Values for substitution energy, distance to the site's neighbours and maximum gap near the Fermi level of 9 point defects in crystals that contain niobium come from PBEsol calculations run in VASP.

```
crystal      crystal structure                      defect  substitution energy (eV)  mean distance to neighbours (Å)  max. gap near the Fermi level (eV)
YNbSi2O8                   I-4   P-doped, cell of 24 atoms                     6.702                            1.775                                1.35
KNbO3                      R3m   W-doped, cell of 35 atoms                     1.937                            1.942                                1.53
Nb2O5                     Pbam   N-doped, cell of 28 atoms                     4.969                            1.955                                1.22
Li7NbO6                     R3  Zn-doped, cell of 28 atoms                     3.462                            2.101                                3.54
NaLiNb2O6                   R3  Mg-doped, cell of 40 atoms                    -0.275                            2.151                                2.76
LiNb3O8                   Cmcm  Pb-doped, cell of 48 atoms                     2.283                            2.306                                2.44
Nb4Co4Sn3Pb              P-43m  As-doped, cell of 24 atoms                     0.011                            2.443                                0.93
Li3NbS4                  P-43m  Ag-doped, cell of 32 atoms                     1.661                            2.533                                2.49
TaNbO5                  Pmc2_1  Cl-doped, cell of 28 atoms                     2.866                            2.586                                1.93
```

Zn-doped Li7NbO6 has the largest maximum gap near the Fermi level (3.54 eV), As-doped Nb4Co4Sn3Pb the smallest (0.93 eV). Sorting by the maximum gap near the Fermi level does not sort the substitution energy in any clear way. For the 4 entries that contain lithium, the maximum gap near the Fermi level averages 2.81 eV. The remaining ones average 1.39 eV.